The table lists the mean nearest-neighbour distance and longitudinal speed of sound of 6 crystals of space group Cm, calculated with r2SCAN in the unnamed plane-wave code. Calculations of this kind do not show whether all of these crystals can be made, and some of them exist only on paper.

| crystal | mean nearest-neighbour distance (Å) | longitudinal speed of sound (km/s) |
|---|---|---|
| AlGaInN3 | 1.9405 | 7.31 |
| AlGaInP3 | 2.3916 | 6.13 |
| AlGaInAs3 | 2.4813 | 4.95 |
| Si2Ge4SnPb | 2.4706 | 4.64 |
| CrPd3Pt | 2.7338 | 4.48 |
| AlGaInSb3 | 2.6878 | 4.18 |

Of all entries, AlGaInN3 reaches the highest longitudinal speed of sound (7.31 km/s), while AlGaInSb3 shows the lowest (4.18 km/s). In general, the mean nearest-neighbour distance falls as the longitudinal speed of sound rises, although not in every case. Counter to this tendency, the mean nearest-neighbour distance of AlGaInAs3 (2.4813 Å) is larger than that of Si2Ge4SnPb (2.4706 Å), even though the longitudinal speed of sound of AlGaInAs3 is higher (4.95 km/s vs 4.64 km/s). In the series AlGaInN3 7.31 km/s, AlGaInP3 6.13 km/s, AlGaInAs3 4.95 km/s, AlGaInSb3 4.18 km/s, one element moves down its group from entry to entry, and the longitudinal speed of sound decreases every time.